We calculated the band gaps of 8 crystals that contain scandium. The method was PBE, and the program was GPAW 26.7.0. The atomic positions and cells had been relaxed with r2SCAN before these runs. The calculations do not give the mean atomic mass. We obtain it from the formula.

| crystal | mean atomic mass (u) | band gap (eV) |
|---|---|---|
| LaScNb2O8 (I-4) | 41.5 | 3.5 |
| Sr2ScTaO6 (P4/mmm) | 49.7 | 1.4 |
| ScAlIn2N4 (C2/m) | 44.7 | 1.5 |
| ScAl2GaN4 (P4/mmm) | 28.1 | 0.8 |
| ScAl2GaAs4 (I4/mmm) | 58.5 | 0.0 |
| ScAl2GaSb4 (P4/mmm) | 82.0 | 0.0 |
| ScAlBN3 (P-3m1) | 20.8 | 1.1 |
| ScAl2GaP4 (P4/mmm) | 36.6 | 0.0 |

The mean atomic mass does not follow the band gap in any clear way here. Keep in mind that these calculations do not show whether every crystal can be made. Some exist only on paper.